**Crystals of space group R3m: calculated density and formation energy**

This table collects the calculated density and formation energy of 15 crystals of space group R3m. The unnamed code serves for all calculations, which use PBE+D3(BJ).

```
crystal	density (g/cm³)	formation energy (eV/atom)
NaYI2F2	4.4	-2.49
NbW3Te4S4	8.5	-0.55
TaS2	7.3	-1.19
Zn2AsBr	4.7	-0.35
ZrTeSe	6.1	-0.99
SiSnSb2	4.7	0.26
Zn2PBr	4.3	-0.41
Mo2TeSeS2	6.6	-0.71
BiAsTe2S	7.1	-0.11
SnPbAs2	5.9	0.09
AlGaTeSe2	5.5	-0.46
Hg2AsI	7.4	-0.12
Ga2Cu2TeSe3	5.8	-0.10
Sb2TeSeS	5.9	-0.21
ZnHgSeS	6.5	-0.45
```

Across the table, the formation energy gives no clear indication of the density.